This table covers 7 crystals that contain calcium. It shows density, effective hole mass, net spin moment per atom and volume per atom. Each value is an r2SCAN result from VASP 6.6.1.

| crystal | density (g/cm³) | hole mass (mₑ) | net moment per atom (μB) | volume per atom (Å³) |
|---|---|---|---|---|
| Ca3Mn2O8 (R-3m) | 3.7 | 2.09 | 0.31 | 12.441 |
| CaMgMn3O8 (Cm) | 4.2 | 5.20 | 0.69 | 10.805 |
| Ca3Mn2O7 (Cmc2_1) | 4.3 | 2.75 | 0.50 | 11.130 |
| CaNi2O4 (I4_1/a) | 4.7 | 2.08 | 0.29 | 11.281 |
| CaMgNi4O8 (I-4) | 4.8 | 1.85 | 0.29 | 10.602 |
| Ca2LaRuO6 (C2/m) | 5.0 | 3.20 | 0.30 | 13.931 |
| Ca2LuRuO6 (C2/m) | 5.9 | 2.38 | 0.30 | 12.681 |

Crystals with a larger effective hole mass mostly have a larger net spin moment per atom as well. The trend is not strict. Take Ca2LaRuO6 and Ca3Mn2O8. Ca2LaRuO6 has the larger effective hole mass, 3.20 mₑ against 2.09 mₑ. But its net spin moment per atom is smaller, 0.30 μB against 0.31 μB.